The table below gives the formation energy and mean nearest-neighbour distance of 16 crystals that contain zinc, calculated with PBEsol in VASP. Mean atomic masses are taken from the formulae and do not come from the calculations.

| crystal | formation energy (eV/atom) | mean atomic mass (u) | mean nearest-neighbour distance (Å) |
|---|---|---|---|
| Zn2Al2CdO6 (R3m) | −2.040 | 35.74 | 1.9483 |
| Li2ZnO2 (P-3m1) | −1.698 | 22.25 | 1.9624 |
| MgHf4ZnO10 (Amm2) | −3.238 | 60.23 | 2.0063 |
| MgZn2Cd2O5 (Cm) | −1.525 | 45.99 | 2.0120 |
| MgZn2Cd3O6 (P3m1) | −1.415 | 49.02 | 2.0480 |
| Zn2AgBiO4 (Pmc2_1) | −0.892 | 63.95 | 2.0507 |
| Ca2ZnO3 (P-3m1) | −2.473 | 32.26 | 2.2782 |
| Mg2ZnAs2 (I4/mmm) | −0.250 | 52.77 | 2.4675 |
| ZnHgSe2 (Pmn2_1) | −0.417 | 105.98 | 2.4922 |
| Zn4Cd4Te5Se3 (Pm) | −0.451 | 99.13 | 2.5724 |
| Zn6Te5Se (P3m1) | −0.431 | 92.44 | 2.5791 |
| Zn2HgTe2Se (Imm2) | −0.347 | 110.92 | 2.5877 |
| ZnNiAuPd (P4_222) | −0.194 | 106.87 | 2.5940 |
| ZnCdCu4Pb2Te8 (Amm2) | −0.119 | 116.70 | 2.6165 |
| MgZnGe2Te6 (Pm) | −0.154 | 100.05 | 2.7721 |
| Ca3Zn4Sb4 (Immm) | −0.470 | 78.98 | 2.8523 |

The values of formation energy span the interval between MgHf4ZnO10, with −3.238 eV/atom, and ZnCdCu4Pb2Te8, with −0.119 eV/atom. There is a general tendency for a higher formation energy to be accompanied by a higher mean atomic mass. The tendency does not hold for Mg2ZnAs2 and Zn4Cd4Te5Se3. Here the crystal with the higher formation energy, Mg2ZnAs2 (−0.250 eV/atom against −0.451 eV/atom), has the lower mean atomic mass (52.77 u against 99.13 u). For the 7 crystals that contain oxygen, the formation energy averages −1.897 eV/atom. The remaining entries average −0.315 eV/atom.